## Change in volume per atom and distance to the site's neighbours for point defects in crystals that contain aluminium

Included here are 12 point defects in crystals that contain aluminium, each with its change in volume per atom and distance to the site's neighbours. The calculations were carried out in GPAW 26.7.0 at the PBE level.

| crystal | crystal structure | defect | change in volume (%) | mean distance to neighbours (Å) |
|---|---|---|---|---|
| MgAl3B8 | P6/mmm | 12.5% C | 3.2 | 1.7467 |
| Al4SiO8 | C2/m | 6.25% N | 1.1 | 2.0138 |
| Al4AsP3 | P-4m2 | 12.5% Ge, +1.5% biaxial strain in the (001) plane | 0.4 | 2.4979 |
| AlFe | CsCl type | Zn-doped, cell of 32 atoms | 0.4 | 2.4638 |
| AlGa | R-3m | 6.25% Sn | 1.2 | 3.0072 |
| Ti3NbAl2C2 | P3m1 | 25% Ge | 5.4 | 2.7633 |
| SrAl4 | I4/mmm | Zr-doped, cell of 25 atoms | -4.1 | 3.4218 |
| Al2Ga2InSb5 | R3m | Te-doped, cell of 30 atoms | 1.0 | 2.8723 |
| AlNi | Cmmm | 25% Mn, +1.6% biaxial strain in the (110) plane | 0.1 | 2.5128 |
| Al5CuW2 | Cmmm | 12.5% Cr, +1.6% biaxial strain in the (110) plane | -0.2 | 2.8065 |
| Al5As4P | Imm2 | Sn-doped, cell of 30 atoms | 1.9 | 2.6274 |
| Al13Os4 | C2/m | 7.69% Cd | 2.3 | 2.9352 |

The values of distance to the site's neighbours span from 1.7467 Å (MgAl3B8 with 12.5% C) up to 3.4218 Å (Zr-doped SrAl4). Across these entries, distance to the site's neighbours does not follow change in volume per atom in any obvious way.